Below are band gaps of 8 crystals of two elements. None of the values is measured. They were computed in VASP 6.6.1 with PBE+D4. The formula determines the mean atomic mass. No calculation was involved.

```
crystal	structure	band gap (eV)	mean atomic mass (u)
BN	zinc blende	4.47	12.4
NaI	rock salt	3.72	74.9
BN	Fmm2	3.59	12.4
GaN	zinc blende	1.75	41.9
GaP	zinc blende	1.59	50.3
PbTe	rock salt	0.73	167.4
SnTe	rock salt	0.09	123.2
InSb	zinc blende	0.00	118.3
```

The mean atomic mass and the band gap tend to move in opposite directions. Crystals with a higher mean atomic mass mostly have a smaller band gap. NaI and GaN form an exception. NaI has a higher mean atomic mass (74.9 u against 41.9 u). Its band gap is larger all the same (3.72 eV against 1.75 eV). A mean band gap of 3.27 eV holds for the 3 crystals that contain nitrogen. The remaining ones average 1.23 eV.

Band gaps from PBE+D4 are typically too small compared with measurement.